Computed bulk modulus and longitudinal speed of sound across a set of crystals that contain manganese

All values of bulk modulus and longitudinal speed of sound in this table come from rigid-ion Morse calculations performed with LAMMPS 22 Jul 2025 on 12 crystals that contain manganese.

```
crystal          bulk modulus (GPa)  longitudinal speed of sound (km/s)
ZrMn2SnO6 (R3)                171.2                                7.16
MnZn3O4 (Pm-3m)               168.2                                6.63
MnSnO3 (R3c)                  166.4                                6.78
Ti2MnZnO6 (R3)                151.9                                7.15
TiMnNiO4 (Imma)               150.7                                7.17
ZrTiMn2O6 (R3)                139.3                                6.89
MnZn5O6 (P3m1)                136.9                                5.74
MnZn5O6 (Cm)                  136.9                                5.74
MnZn2O3 (Imm2)                127.0                                5.66
MnZnO2 (P3m1)                 112.7                                5.45
BaMgMnO3 (Imm2)                96.4                                5.47
Ba2MnO3 (C2/c)                 60.1                                4.11
```

In most cases, a higher bulk modulus goes together with a higher longitudinal speed of sound. Compared with TiMnNiO4, MnZn3O4 has a higher bulk modulus (168.2 GPa vs. 150.7 GPa) and still a lower longitudinal speed of sound (6.63 km/s vs. 7.17 km/s), contrary to the trend. Splitting the table into the 3 crystals that contain titanium and the rest gives mean values of longitudinal speed of sound of 7.07 km/s and 5.86 km/s, respectively.